In this section we turn to 6 crystals that contain oxygen, whose density of states near the Fermi level and maximum atomic spin moment were calculated with RPBE+U using VASP 6.6.1 and are set out in the table below. The crystal structures used here had been relaxed beforehand with PBEsol. Of the quantities in the table, only the mean atomic mass is not a calculated result, being given by the formula of each crystal.

```json
[
  {"crystal": "TiBO3 (R-3c)", "DOS within 0.2 eV of the Fermi level (states/eV per atom)": 0.6, "max. spin moment of an atom (μB)": 0.9, "mean atomic mass (u)": 21},
  {"crystal": "HfVO4 (I-4m2)", "DOS within 0.2 eV of the Fermi level (states/eV per atom)": 0.6, "max. spin moment of an atom (μB)": 1.2, "mean atomic mass (u)": 49},
  {"crystal": "CrSnO3 (R3c)", "DOS within 0.2 eV of the Fermi level (states/eV per atom)": 0.4, "max. spin moment of an atom (μB)": 2.8, "mean atomic mass (u)": 44},
  {"crystal": "Ba2CoHgO4 (P4/mmm)", "DOS within 0.2 eV of the Fermi level (states/eV per atom)": 0.2, "max. spin moment of an atom (μB)": 2.5, "mean atomic mass (u)": 75},
  {"crystal": "Ba2MnHgO4 (P4/mmm)", "DOS within 0.2 eV of the Fermi level (states/eV per atom)": 0.1, "max. spin moment of an atom (μB)": 3.1, "mean atomic mass (u)": 74},
  {"crystal": "Ba2FeHgO4 (P4/mmm)", "DOS within 0.2 eV of the Fermi level (states/eV per atom)": 0.1, "max. spin moment of an atom (μB)": 3.7, "mean atomic mass (u)": 74}
]
```

Averaged over the 3 crystals that contain mercury, the density of states near the Fermi level comes to 0.1 states/eV per atom, compared with 0.5 states/eV per atom for the remainder. The maximum atomic spin moment broadly moves against the density of states near the Fermi level, so that crystals whose density of states near the Fermi level is higher tend to have a maximum atomic spin moment that is smaller. A departure from this tendency is seen for CrSnO3 and Ba2CoHgO4. Of the two, CrSnO3 has the higher density of states near the Fermi level, 0.4 states/eV per atom compared with 0.2 states/eV per atom, whereas its maximum atomic spin moment, 2.8 μB, is larger than the 2.5 μB of Ba2CoHgO4.